**Electron affinity, minimum direct gap and ionisation energy for films that contain oxygen**

Calculated electron affinity, minimum direct gap and ionisation energy of 14 films that contain oxygen are given below. Method: HSE06@PBE. Program: GPAW 26.7.0. Geometry relaxation was done separately, with LDA.

```
crystal         crystal structure                     film  electron affinity (eV)  minimum direct gap (eV)  ionisation energy (eV)
LaYO3(010)                 P2_1/m                    5.6 Å                    1.09                     4.01                   4.929
MgO(001)                rock salt                   10.4 Å                    1.24                     5.24                   6.477
CaZrO3(11-20)                P3m1                    5.3 Å                    1.35                     5.04                   6.275
ZrO2(100)                P4_2/nmc                    7.1 Å                    1.60                     5.34                   6.892
YClO(101)                  P4/nmm                    6.6 Å                    1.62                     5.93                   7.548
Na4Br2O(001)               I4/mmm                   14.5 Å                    1.66                     3.77                   5.426
AlGa3O6(100)                    –  12 Å, Al at the surface                    3.46                     4.56                   8.017
SiO2(001)                P4_32_12                    8.6 Å                    3.61                     5.71                   9.271
MgZn2O3(11-20)               P3m1                    9.6 Å                    3.63                     3.46                   7.073
SiGeN2O(010)                   Cc                    5.6 Å                    3.80                     3.45                   7.203
GaInO3(10-10)            P6_3/mmc                   11.4 Å                    4.43                     2.86                   7.197
In2O3(0001)                  R-3c                    7.2 Å                    4.58                     3.15                   7.728
NbAlO4(010)                  Cmmm                    9.7 Å                    4.75                     3.49                   8.241
SnO2(100)                I4_1/amd                    4.0 Å                    5.12                     3.63                   8.690
```

Crystals with a larger electron affinity mostly have a smaller minimum direct gap. Against the tendency: electron affinity 3.61 eV for SiO2(001) and 1.09 eV for LaYO3(010), minimum direct gap 5.71 eV and 4.01 eV. The minimum direct gap of SiO2(001) is thus larger despite its larger electron affinity. The minimum direct gap of YClO(101), 5.93 eV, is the largest in the table. That of GaInO3(10-10), 2.86 eV, is the smallest.